This table covers 6 crystals of space group Pm. For each, it gives the bulk modulus, volume per atom and density, calculated with PBEsol in VASP 6.6.1.

| crystal | bulk modulus (GPa) | volume per atom (Å³) | density (g/cm³) |
|---|---|---|---|
| Mg2Hg2Te3Se | 40.0 | 32.4 | 5.843 |
| Mg2ZnHgTe3Se | 41.7 | 30.6 | 5.267 |
| Al3GaSb4 | 53.5 | 29.1 | 4.545 |
| Al3InN4 | 182.2 | 11.6 | 4.501 |
| In4AsP3 | 63.6 | 26.1 | 4.996 |
| AlGa2BP3N | 116.3 | 15.5 | 3.800 |

- In most cases, a larger volume per atom goes with a higher density.
- An exception is Al3GaSb4. Its volume per atom of 29.1 Å³ is larger than the 26.1 Å³ of In4AsP3. Its density of 4.545 g/cm³ is lower than the 4.996 g/cm³ of In4AsP3.
- For a crystal, density equals mean atomic mass over volume per atom. A factor of 1.6605 converts u/Å³ to g/cm³.
- The density is highest for Mg2Hg2Te3Se, at 5.843 g/cm³, and lowest for AlGa2BP3N, at 3.800 g/cm³.
- The 3 crystals that contain aluminium have a mean density of 4.282 g/cm³. The others have a mean of 5.369 g/cm³.

Whether every crystal here can be made is not settled by these calculations. Some are hypothetical.